Listed below are 15 point defects in crystals that contain scandium together with their change in volume per atom, substitution energy and distance to the site's neighbours, as calculated with MACE-MPA-0 using MACE 0.3.16.

```
crystal     crystal structure                                                              defect  change in volume (%)  substitution energy (eV)  mean distance to neighbours (Å)
Sc3AlN4                 Pm-3m                                           S-doped, cell of 32 atoms                   3.2                      1.66                             2.38
ScAl2InN4                  Pm                                           C-doped, cell of 32 atoms                   0.7                      2.87                             2.06
Sc3InO                  Pm-3m                                           S-doped, cell of 35 atoms                   3.5                      3.16                             2.41
LiScS2                   R-3m                                           P-doped, cell of 52 atoms                   0.4                      2.32                             2.57
ScAl2GaO6                  R3                                          In-doped, cell of 40 atoms                   1.6                      1.03                             2.17
ScAl2In3N6               P31m                                          Sn-doped, cell of 36 atoms                  -0.4                      0.16                             2.09
ScInN2                 P4/mmm                                           S-doped, cell of 32 atoms                   3.1                      0.57                             2.49
YSc3AlN5                   Cm                                          Mn-doped, cell of 30 atoms                  -1.8                      3.33                             2.15
ScAlInN3                 P3m1                                          Zr-doped, cell of 24 atoms                  -0.8                     -3.87                             2.28
ScTlS2               P6_3/mmc  Hg-doped, +1% biaxial strain in the (0001) plane, cell of 32 atoms                   0.5                      5.46                             2.72
ScAlN2                   R-3m                                          Se-doped, cell of 28 atoms                   5.8                      3.54                             2.42
ScAl2GaN4                  Pm    C-doped, +3% biaxial strain in the (010) plane, cell of 32 atoms                   0.5                      3.05                             2.05
ScGaCu2O4               P-3m1                                          Cd-doped, cell of 32 atoms                   3.5                      2.25                             2.29
Sc2AlInN4                Pmm2                                          Sn-doped, cell of 32 atoms                   1.9                      3.15                             2.27
Y2ScInN4                 R-3m                                          Sn-doped, cell of 32 atoms                   0.6                      4.99                             2.35
```

Of all entries, Hg-doped ScTlS2 shows the highest substitution energy and Zr-doped ScAlInN3 the lowest, with values of 5.46 eV and -3.87 eV. The distance to the site's neighbours and the substitution energy show no clear relation in this table. With a distance to the site's neighbours of 2.28 Å for Zr-doped ScAlInN3 and 2.27 Å for Sn-doped Sc2AlInN4, the two crystals are almost equal in this respect. Their substitution energy, however, is -3.87 eV and 3.15 eV. Defect energies here refer to neutral defects and to atoms exchanged with the pure elements.